**Calculated band gap, mean nearest-neighbour distance and electron affinity of films that contain scandium**

The following table gives the band gap, mean nearest-neighbour distance and electron affinity of 16 films that contain scandium. Every value in it was calculated with PBE in the unnamed plane-wave code.

| crystal | crystal structure | film | band gap (eV) | mean nearest-neighbour distance (Å) | electron affinity (eV) |
|---|---|---|---|---|---|
| ScAlO3(11-20) | R3c | 7.7 Å | 3.74 | 1.886 | 2.8 |
| ScTaO4(010) | C2/c | 5.4 Å | 3.67 | 1.905 | 2.7 |
| GdScO3(100) | Pnma | 11.5 Å | 2.96 | 2.102 | 2.8 |
| ScPO4(100) | I-4 | 11.4 Å | 2.76 | 1.605 | 3.8 |
| ScInO3(11-20) | R3c | 8.2 Å | 1.98 | 2.058 | 4.6 |
| ScAl2InO6(010) | P2_1/c | 10.3 Å | 1.73 | 1.853 | 4.3 |
| ScInN2(11-20) | P3m1 | 3.6 Å | 1.54 | 2.029 | 3.0 |
| ScAlGaN3(010) | C2/c | 13.9 Å | 1.41 | 2.058 | 2.7 |
| ScGaIn2N4(11-20) | – | 7 Å, Ga at the surface | 1.29 | 1.989 | 4.3 |
| YScIn2N4(11-20) | – | 7 Å, Y at the surface | 1.16 | 2.116 | 3.0 |
| Sc2SeC(11-20) | R3m | 7.6 Å | 0.98 | 2.206 | 2.9 |
| Sc3Al2N5(010) | Immm | 6.6 Å | 0.96 | 2.116 | 2.9 |
| Sc3GaN4(100) | I4/mmm | 11.2 Å | 0.91 | 2.173 | 3.0 |
| Sc4InN5(110) | I4/mmm | 9.1 Å | 0.90 | 2.203 | 2.9 |
| Sc2GeTe3Se(100) | Imm2 | 11.6 Å | 0.62 | 2.702 | 4.2 |
| YSc2N3(001) | Cmcm | 7.0 Å | 0.49 | 2.216 | 2.8 |

As a rough rule, the larger the mean nearest-neighbour distance, the smaller the band gap, with some exceptions. Compare GdScO3(100) and ScGaIn2N4(11-20). The mean nearest-neighbour distance is 2.102 Å for GdScO3(100) and 1.989 Å for ScGaIn2N4(11-20), the band gap 2.96 eV and 1.29 eV. Here the crystal with the larger mean nearest-neighbour distance has the larger band gap, contrary to the trend. A near match in mean nearest-neighbour distance, 2.102 Å for GdScO3(100) and 2.116 Å for YScIn2N4(11-20), does not carry over to the band gap, which is 2.96 eV and 1.16 eV.